We report the calculated surface energy and work function of 10 films that contain scandium. All values come from PBE runs in GPAW.

```
crystal            crystal structure   film  surface energy (J/m²)  work function (eV)
Sc5AlN6(100)                    C2/m  4.7 Å                  2.939                 3.2
Sc2BC2(110)                   I4/mmm  9.4 Å                  1.164                 3.3
NaScPd2(110)                  P4/mmm  9.1 Å                  0.839                 3.3
ScNbB2(100)                   Pmn2_1  7.9 Å                  2.498                 3.5
Sc2In(11-20)                P6_3/mmc  5.1 Å                  1.095                 3.6
Sc2Pb(10-10)                P6_3/mmc  8.9 Å                  1.010                 3.6
Y2ScInN4(010)                     Cm  5.1 Å                  2.197                 3.8
ScTaPd2Sn2(11-20)                R3m  8.9 Å                  1.565                 4.2
ScAl2P3(11-20)                 P-6m2  5.4 Å                  1.042                 4.6
YSc2In2N5(100)                  C2/m  9.5 Å                  1.991                 5.0
```

The largest work function belongs to YSc2In2N5(100) (5.0 eV), the smallest to Sc5AlN6(100) (3.2 eV). Knowing the surface energy of a crystal in this table says little about its work function.